**Crystals of four elements: minimum optical phonon frequency and mean nearest-neighbour distance**

The values in the following table are minimum optical phonon frequency and mean nearest-neighbour distance for 9 crystals of four elements, all computed with PBE+D4 in CP2K 2026.2.

| crystal | structure | min. optical phonon at Γ (cm⁻¹) | mean nearest-neighbour distance (Å) |
|---|---|---|---|
| GaBPN | P3m1 | 179.4 | 1.7773 |
| AlBAsN | P-6m2 | -123.3 | 1.8763 |
| InBAsN | P-6m2 | -99.6 | 2.0190 |
| AlGa2As2N | Imm2 | 21.1 | 2.2232 |
| GaIn2As2N | I-4m2 | -57.7 | 2.3559 |
| Al3SbAsP | Cm | 75.8 | 2.4308 |
| Al3InSb2As2 | Amm2 | 34.1 | 2.5605 |
| BaBiIO2 | Cmcm | 56.4 | 2.6102 |
| Rb3K3Ag2O2 | P4mm | 32.8 | 2.9359 |

Of all entries, GaBPN shows the highest minimum optical phonon frequency (179.4 cm⁻¹) and AlBAsN the lowest (-123.3 cm⁻¹). Sorting by mean nearest-neighbour distance does not bring the minimum optical phonon frequencies into any recognisable order. Taking the 6 crystals that contain arsenic separately, their mean minimum optical phonon frequency comes to -24.9 cm⁻¹, while the others average 89.5 cm⁻¹.

Any negative value among the phonon frequencies below marks an imaginary frequency. Such a frequency tells us that the structure would not stay in this form.